**Calculated surface energy and mean nearest-neighbour distance of films that contain oxygen**

The table below holds the surface energy and mean nearest-neighbour distance of 6 films that contain oxygen, obtained from rigid-ion Morse calculations performed in LAMMPS.

| crystal | crystal structure | film | surface energy (J/m²) | mean nearest-neighbour distance (Å) |
|---|---|---|---|---|
| ZrO2(010) | P2_1/c | 13.1 Å | 3.878 | 2.075 |
| MgZnO2(010) | C2/m | 7.5 Å | 1.979 | 2.035 |
| SnO2(001) | Pbcn | 5.3 Å | 1.890 | 1.979 |
| SnSiO4(010) | P2_12_12 | 4.9 Å | 1.876 | 1.674 |
| MgO(110) | zinc blende | 16.3 Å | 1.278 | 1.967 |
| MgTiO3(0001) | R-3 | 18.5 Å | 1.093 | 1.930 |

ZrO2(010) has the highest surface energy in the table at 3.878 J/m², while MgTiO3(0001) has the lowest at 1.093 J/m². Crystals with a higher surface energy tend to have a larger mean nearest-neighbour distance as well. SnSiO4(010) departs from this trend: its surface energy of 1.876 J/m² exceeds the 1.278 J/m² of MgO(110), yet its mean nearest-neighbour distance of 1.674 Å is smaller than the 1.967 Å of MgO(110). The 3 crystals that contain magnesium have a mean surface energy of 1.450 J/m², the others one of 2.548 J/m².